### Crystals with the Heusler structure: elastic constant C44, elastic constant C12 and density of states near the Fermi level

For 8 crystals with the Heusler structure, elastic constant C44, elastic constant C12 and density of states near the Fermi level were calculated with PBEsol in the unnamed code, and the table gives the results.

```
crystal  C44 (GPa)  C12 (GPa)  DOS within 0.2 eV of the Fermi level (states/eV per atom)
Al2NiPt      101.9        178                                                       0.39
MgNi2Sn       88.5        113                                                       0.49
Al2CoCu      120.7        141                                                       0.51
Ga2CoCu       88.1        154                                                       0.52
MgInNi2       88.2        113                                                       0.59
In2CoCu       64.9        116                                                       0.59
TaFeRu2      126.5        200                                                       0.63
MnNi2Sn       92.0        156                                                       0.66
```

Elastic constant C12 and density of states near the Fermi level show no clear relation in this table. In the series Al2CoCu 0.51 states/eV per atom, Ga2CoCu 0.52 states/eV per atom, In2CoCu 0.59 states/eV per atom, one element moves down its group and the density of states near the Fermi level rises each time.